Crystals that contain vanadium compared by transverse speed of sound and minimum optical phonon frequency

We use the unnamed code to calculate, with PBE, the transverse speed of sound and minimum optical phonon frequency of 11 crystals that contain vanadium. The table collects the results.

| crystal | structure | transverse speed of sound (km/s) | min. optical phonon at Γ (cm⁻¹) |
|---|---|---|---|
| V3Bi3N8 | Pm | 1.89 | 45 |
| NbVW2 | P2/m | 2.40 | 139 |
| HfVSi2 | Pmmm | 2.71 | -85 |
| V2W | cubic Laves | 2.94 | 145 |
| ZrVSi2 | Pmmm | 3.13 | -103 |
| V2Mo | cubic Laves | 3.18 | 179 |
| HfVO4 | I4_1md | 3.70 | 89 |
| V3InN4 | Pm-3m | 4.13 | -143 |
| TiNbV2O8 | C2/m | 4.54 | -150 |
| TaVC2 | P4/mmm | 4.56 | 197 |
| ScNb2VB4 | Amm2 | 5.34 | 210 |

The transverse speed of sound ranges from 1.89 km/s for V3Bi3N8 to 5.34 km/s for ScNb2VB4. Knowing the minimum optical phonon frequency of a crystal in this table tells us little about its transverse speed of sound. Read the negative entries in the table as imaginary frequencies. Wherever one appears, the structure is unstable as given.